# Calculated formation energy, net spin moment per atom and band gap for crystals that contain sulfur

We ran PBE calculations in Quantum ESPRESSO 7.5 for 7 crystals that contain sulfur, and the table shows the resulting formation energy, net spin moment per atom and band gap. Mean atomic masses are taken from the formulas and are not part of the calculated output.

\begin{tabular}{lrrrrr}
\hline
crystal & structure & formation energy (eV/atom) & net moment per atom (μB) & band gap (eV) & mean atomic mass (u) \\
\hline
Mn2SO & R-3m & -0.87 & 0.00 & 0.546 & 39.5 \\
MnFeSO & Cm & -0.78 & 0.00 & 0.000 & 39.7 \\
TaNb2VS8 & Cmmm & -0.87 & 0.15 & 0.000 & 56.2 \\
MnZnCo4S8 & F-43m & -0.51 & 0.36 & 0.262 & 43.8 \\
TaCrS2O2 & Cmmm & -1.45 & 0.47 & 0.000 & 54.8 \\
Ca4MnS5 & P-6m2 & -1.71 & 0.50 & 0.946 & 37.6 \\
CrCuS2 & P-3m1 & -0.45 & 0.75 & 0.184 & 44.9 \\
\hline
\end{tabular}

There is a general trend in the table for the band gap to be smaller where the mean atomic mass is higher. An example that goes the other way: the mean atomic mass of CrCuS2 (44.9 u) is higher than that of MnFeSO (39.7 u), and still CrCuS2 has a larger band gap, 0.184 eV compared with 0.000 eV. With a mean atomic mass of 39.5 u for Mn2SO and 39.7 u for MnFeSO, the two are almost equal in mean atomic mass. Their band gap values, 0.546 eV and 0.000 eV, are not. The mean band gap is 0.439 eV for the 4 crystals that contain manganese and 0.061 eV for all the others.